## Calculated elastic constant C44, Debye temperature and minimum direct gap for crystals of space group P4mm

The values of elastic constant C44, Debye temperature and minimum direct gap below were calculated, not measured. They cover 9 crystals of space group P4mm and were obtained with PBEsol in GPAW.

| crystal | C44 (GPa) | elastic Debye temperature (K) | minimum direct gap (eV) |
|---|---|---|---|
| NaLiCu2Se2 | 17 | 248 | 0.3 |
| K2Ag2TeSe | 11 | 181 | 0.5 |
| Cs2Mg2SbP | 11 | 203 | 1.0 |
| Y2ScInN4 | 99 | 581 | 0.3 |
| Rb2Ca2SbAs | 7 | 178 | 1.5 |
| Rb2Mg2SbP | 12 | 232 | 1.1 |
| K2Ca2BiAs | 6 | 174 | 1.1 |
| Li2Ag2TeSe | 13 | 199 | 0.3 |
| K2Ca2SbAs | 7 | 196 | 1.5 |

For the Debye temperature, K2Ca2BiAs marks the low end of the table and Y2ScInN4 the high end. On the whole, the Debye temperature follows the elastic constant C44 upward. One exception involves K2Ag2TeSe and K2Ca2SbAs. Of the two, K2Ag2TeSe has the higher elastic constant C44, 11 GPa to 7 GPa. Its Debye temperature, at 181 K, is lower than the 196 K of K2Ca2SbAs.